Elastic constant C44, estimated Vickers hardness and mean nearest-neighbour distance of crystals of space group P-4m2

Each of the 11 crystals of space group P-4m2 in the table has its elastic constant C44, estimated Vickers hardness and mean nearest-neighbour distance listed, as calculated with PET-MAD-S 1.6 in UPET 0.3.1.

| crystal | C44 (GPa) | estimated Vickers hardness (GPa) | mean nearest-neighbour distance (Å) |
|---|---|---|---|
| Si3C | 112.64 | 11.9 | 2.05 |
| Ga2PN | 90.47 | 10.7 | 2.10 |
| AlGa3P4 | 63.52 | 7.4 | 2.36 |
| Si3Ge | 64.20 | 7.9 | 2.37 |
| Al4AsP3 | 60.03 | 6.9 | 2.39 |
| SiGe3 | 51.74 | 6.3 | 2.42 |
| GaInP2 | 52.15 | 6.0 | 2.42 |
| AlIn5P6 | 43.90 | 4.9 | 2.51 |
| GaInAs2 | 42.36 | 4.8 | 2.52 |
| AlGaIn2Sb2As2 | 35.29 | 4.1 | 2.61 |
| In4Sb3As | 29.94 | 3.4 | 2.77 |

In most pairs, the crystal with the higher elastic constant C44 also has the higher estimated Vickers hardness. GaInP2 and SiGe3 go against this. The elastic constant C44 is 52.15 GPa for GaInP2 and 51.74 GPa for SiGe3, while the estimated Vickers hardness is 6.0 GPa for GaInP2 and 6.3 GPa for SiGe3, so GaInP2 has the lower estimated Vickers hardness despite its higher elastic constant C44.